Listed below are 10 crystals of space group P-6m2 together with their elastic constant C11, density and volume per atom. These values were obtained from calculations with SevenNet-l3i5 performed in SevenNet 0.13.0. The mean atomic mass given in the table was not a result of the calculations but followed directly from the chemical formula.

```
crystal     C11 (GPa)  mean atomic mass (u)  density (g/cm³)  volume per atom (Å³)
Sr2Cd5Co5       76.68                 86.00            7.003                  20.4
Mn2CoIrGe2      72.67                 84.38           10.353                  13.5
Ni4PtGe        199.63                 83.75           11.280                  12.3
MgHfInC        156.51                 82.41            7.515                  18.2
TaNbPC         249.06                 79.21            7.799                  16.9
BaSrHf2S6       70.46                 77.43            5.110                  25.2
Zr2Ta3NbN6     478.69                 75.19           11.144                  11.2
VWC2           331.79                 64.70            9.418                  11.4
TiMoN2         443.96                 42.96            6.985                  10.2
Ti6VSiC4       331.62                 34.52            4.676                  12.3
```

A tendency was apparent for the elastic constant C11 to be lower in crystals whose volume per atom was larger. A comparison of MgHfInC and Mn2CoIrGe2 gave a contrary result: MgHfInC had a larger volume per atom (18.2 Å³, against 13.5 Å³ for Mn2CoIrGe2), but its elastic constant C11 was higher (156.51 GPa, against 72.67 GPa).